**Crystals that contain zirconium: formation energy, mean nearest-neighbour distance and density**

The calculations cover 9 crystals that contain zirconium. They were run with PET-MAD-S 1.6 in UPET. The table collects the resulting formation energy, mean nearest-neighbour distance and density. The column for mean atomic mass comes from the chemical formula alone.

| crystal | formation energy (eV/atom) | mean nearest-neighbour distance (Å) | density (g/cm³) | mean atomic mass (u) |
|---|---|---|---|---|
| CaZrGa2Pb2 (Amm2) | -0.3195 | 2.8884 | 7.68 | 114.19 |
| SrZrAs2 (R-3m) | -1.3906 | 2.8556 | 5.46 | 82.17 |
| Ba3Zr3In2N2 (P-4m2) | -0.4972 | 2.6037 | 6.26 | 94.33 |
| ZrCdS3 (R-3c) | -1.3248 | 2.4992 | 4.45 | 59.96 |
| ZrHfC2 (I4_1/amd) | -1.0883 | 2.3307 | 9.51 | 73.43 |
| Zr2Pb2N3F3 (Pmmm) | -1.7415 | 2.2650 | 7.66 | 69.59 |
| ZrTiN2 (P-6m2) | -1.8777 | 2.1945 | 6.43 | 41.78 |
| ZrTiC (R3m) | -0.7008 | 2.1780 | 5.43 | 50.37 |
| ZrTi3V2N6 (Pmm2) | -1.6792 | 2.0943 | 6.00 | 35.06 |

The range of the formation energy runs from -1.8777 eV/atom for ZrTiN2 to -0.3195 eV/atom for CaZrGa2Pb2. Crystals with a higher formation energy mostly have a higher mean atomic mass as well. This is a tendency, not a strict rule.

Compare ZrTiC with SrZrAs2. The formation energy of ZrTiC is higher, -0.7008 eV/atom against -1.3906 eV/atom. But the mean atomic mass of ZrTiC is lower, 50.37 u against 82.17 u. The 4 crystals that contain nitrogen have a mean formation energy of -1.4489 eV/atom. The others have a mean of -0.9648 eV/atom.